# Computed density of states near the Fermi level and volume per atom for crystals that contain tantalum

I ran PBEsol calculations in VASP 6.6.1 for 13 crystals that contain tantalum, and the table below gives the density of states near the Fermi level and volume per atom that came out of them.

| crystal | DOS within 0.2 eV of the Fermi level (states/eV per atom) | volume per atom (Å³) |
|---|---|---|
| Ti3Ta2CuPt4 (P4mm) | 0.94 | 15.10 |
| Ta6PtRh (P4/mmm) | 0.82 | 16.83 |
| TaNbAl4Ni2 (Cm) | 0.75 | 14.41 |
| TaVCr3N5 (Cm) | 0.69 | 8.58 |
| TaAlCoCu (P4mm) | 0.62 | 13.03 |
| TaNb3C2N2 (Pmm2) | 0.54 | 10.95 |
| NaScTa2O6 (Fm-3m) | 0.53 | 12.35 |
| ZrTaCl6 (Fm-3m) | 0.52 | 28.90 |
| HfTaSi2 (Pmmm) | 0.51 | 16.15 |
| TaWMo2P4 (Amm2) | 0.45 | 14.51 |
| ZrTaSi2 (Pmmn) | 0.42 | 16.70 |
| Sc2TaVAl2As2 (Pm) | 0.37 | 16.67 |
| Ta2MoSi6 (I4/mmm) | 0.22 | 14.03 |

No crystal in the table has a density of states near the Fermi level above that of Ti3Ta2CuPt4, which is 0.94 states/eV per atom, or below that of Ta2MoSi6, which is 0.22 states/eV per atom. The volume per atom and the density of states near the Fermi level do not seem to be connected in any obvious way here.